For 8 crystals of space group C2/m, the mean nearest-neighbour distance, formation energy and band gap were calculated with LDA. The calculations were done in CP2K. The table shows the results. Measured band gaps are usually larger than those from LDA.

| crystal | mean nearest-neighbour distance (Å) | formation energy (eV/atom) | band gap (eV) |
|---|---|---|---|
| Sc2Ti2O7 | 1.85 | −3.6232 | 3.653 |
| Ti5CN4 | 2.08 | −2.0231 | 0.000 |
| Y2Sc2InN5 | 2.26 | −1.7896 | 0.591 |
| Bi4AsIO4 | 2.44 | −0.9059 | 0.000 |
| ZrSnS4 | 2.53 | −1.0537 | 0.000 |
| Sn2Se3S | 2.65 | −0.3599 | 0.330 |
| Sb4Te3S3 | 2.76 | −0.1619 | 0.000 |
| GeSn3 | 2.78 | 0.1367 | 0.000 |

The formation energy and the mean nearest-neighbour distance seem to rise together. There may be exceptions to this. Comparing Bi4AsIO4 and ZrSnS4 shows an exception. The formation energy is higher for Bi4AsIO4 (−0.9059 eV/atom) than for ZrSnS4 (−1.0537 eV/atom). The mean nearest-neighbour distance, however, is smaller for Bi4AsIO4 (2.44 Å) than for ZrSnS4 (2.53 Å). GeSn3 has a mean nearest-neighbour distance of 2.78 Å. This is the largest mean nearest-neighbour distance in the table. Sc2Ti2O7 has the smallest mean nearest-neighbour distance, at 1.85 Å.